Crystals that contain carbon: effective hole mass and effective electron mass

Below are effective hole mass and effective electron mass for 7 crystals that contain carbon, as obtained from calculations with PW91 in GPAW 26.7.0. Prior to these calculations, all structures had been relaxed with PBEsol. Mean atomic masses are derived from the formulas, not from the calculations.

| crystal | hole mass (mₑ) | electron mass (mₑ) | mean atomic mass (u) |
|---|---|---|---|
| CaCO3 (R-3c) | 2.6 | 1.9 | 20.02 |
| SiSnC2O8 (Imm2) | 2.4 | 0.4 | 24.90 |
| ZnCdC2O6 (R32) | 2.1 | 0.8 | 29.78 |
| ZnCdC2O6 (R-3) | 1.7 | 0.7 | 29.78 |
| CdCO3 (R-3c) | 1.7 | 0.6 | 34.48 |
| Na2Mg2CS (P4mm) | 1.0 | 0.2 | 23.11 |
| CsRbB2C14 (Imm2) | 0.1 | 0.1 | 22.68 |

The largest effective hole mass in the table belongs to CaCO3 (2.6 mₑ), the smallest to CsRbB2C14 (0.1 mₑ). A larger effective hole mass mostly goes with a larger effective electron mass in this table. SiSnC2O8 and ZnCdC2O6 (R-3) do not follow this tendency. SiSnC2O8 has the larger effective hole mass (2.4 mₑ against 1.7 mₑ), but its effective electron mass is smaller (0.4 mₑ against 0.7 mₑ).